The following band gaps of 16 crystals that contain nitrogen come from calculations I ran in GPAW 26.7.0 with PBE. The mean atomic mass column comes from the formula alone, not from the calculations.

```
crystal     structure  band gap (eV)  mean atomic mass (u)
CsKBrNO8        I-4m2            0.0                  32.8
Si3Pb3N8           Pm            0.0                  58.4
Hf2TiN3          Immm            0.0                  74.5
Cr2WMoN4         P3m1            0.0                  55.0
ScV2IN2         P-6m2            0.0                  50.3
HfWN2             P-6            0.0                  97.6
Hf2TiN3          C2/m            0.0                  74.5
AlIn3N4         Pm-3m            0.3                  53.4
Ga2InN3            Cm            0.7                  49.4
MgSnN2          P-4m2            0.8                  42.8
ScInN2           Amm2            0.9                  46.9
Ge5SnN8           I-4            1.1                  42.4
Zr5SnN8          R-3m            1.2                  49.1
YAl2InN4         P3m1            1.4                  39.2
ScAl2Ga3N6         Cm            2.6                  32.7
MgZnSi2N4          Pc            3.4                  25.2
```

Averaged over the 3 crystals that contain hafnium, the band gap is 0.0 eV. For the rest it is 1.0 eV. I see a general tendency for the mean atomic mass to decrease as the band gap increases. Ga2InN3 and CsKBrNO8 go against this: Ga2InN3 has the larger band gap of the two (0.7 eV against 0.0 eV), yet its mean atomic mass is higher (49.4 u against 32.8 u).